# Point defects in crystals that contain silicon: maximum shift of a host atom and maximum gap near the Fermi level

Calculations with r2SCAN in VASP 6.6.1 give the maximum shift of a host atom and maximum gap near the Fermi level shown here. The set holds 15 point defects in crystals that contain silicon.

| crystal | crystal structure | defect | max. shift of a host atom (Å) | max. gap near the Fermi level (eV) |
|---|---|---|---|---|
| HfSi3Ge2N8 | C2 | Si vacancy (site 1 of 2), cell of 27 atoms | 1.701 | 1.34 |
| Si3GeO8 | C2 | O interstitial, cell of 25 atoms | 0.808 | 4.73 |
| SiGeO4 | P-42_1m | O interstitial, cell of 25 atoms | 0.700 | 3.92 |
| HfSi4C5 | I-4 | Si-on-C antisite (next to 1 Hf and 3 Si), cell of 40 atoms | 0.676 | 1.33 |
| Si5C3 | P-43m | C vacancy, cell of 31 atoms | 0.398 | 0.24 |
| Si3Sn3N8 | Pm | Xe interstitial, cell of 29 atoms | 0.394 | 1.79 |
| HfTiSi2O8 | P3 | O vacancy (site 4 of 4), cell of 35 atoms | 0.390 | 2.96 |
| Al2SiO5 | Pnnm | O vacancy (site 1 of 4), cell of 31 atoms | 0.259 | 4.63 |
| ZrSi5N8 | I-4 | N vacancy (next to 3 Si), cell of 27 atoms | 0.193 | 1.18 |
| SiGe2SnO8 | P2 | O vacancy (next to 2 Ge and 1 Sn), cell of 23 atoms | 0.169 | 1.58 |
| TiSi2GeO8 | Immm | Ti-on-Si antisite, cell of 36 atoms | 0.156 | 2.06 |
| Si4Ge3Sn | Pmm2 | Ge-on-Sn antisite, cell of 32 atoms | 0.134 | 0.68 |
| SiC | P6_3mc | F interstitial, cell of 49 atoms | 0.098 | 2.23 |
| Si3N4 | P6_3/m | N vacancy (site 1 of 2), cell of 27 atoms | 0.080 | 2.54 |
| Si3Ge3N8 | R-3m | Ge-on-Si antisite (4-fold site), cell of 28 atoms | 0.079 | 2.43 |

At the top of the range is the O interstitial in Si3GeO8, with the largest maximum gap near the Fermi level: 4.73 eV. At the bottom is the C vacancy in Si5C3, with 0.24 eV. In this table, maximum shift of a host atom and maximum gap near the Fermi level show no clear relation.